**Calculated mean nearest-neighbour distance and density of states near the Fermi level for crystals that contain yttrium**

We calculated the mean nearest-neighbour distance and density of states near the Fermi level of 11 crystals that contain yttrium. The method was AM05. The program was VASP. The results are collected in the table below.

```
crystal,structure,mean nearest-neighbour distance (Å),DOS within 0.2 eV of the Fermi level (states/eV per atom)
YTlCdN2,Pmm2,2.44,0.04
YNi2P2,I4/mmm,2.38,0.30
YCu5,P6/mmm,2.54,0.56
YPd3,Cu3Au type,2.87,0.59
YPt5,P6/mmm,2.71,0.68
Y3Zn2Pd,P4/mmm,3.02,0.69
Y3Zn2Au,P4/mmm,3.05,0.82
YNi5,P6/mmm,2.46,1.07
Lu2Y2O,P4/mmm,2.58,1.08
Y2Sc2O,P4/mmm,2.50,1.09
YCo5,P6/mmm,2.46,1.60
```

Let us start with the density of states near the Fermi level. YCo5 has the highest density of states near the Fermi level in the table, at 1.60 states/eV per atom. YTlCdN2 has the lowest, at 0.04 states/eV per atom. Sorting the crystals by mean nearest-neighbour distance does not sort them by density of states near the Fermi level. No clear link between the two appears here.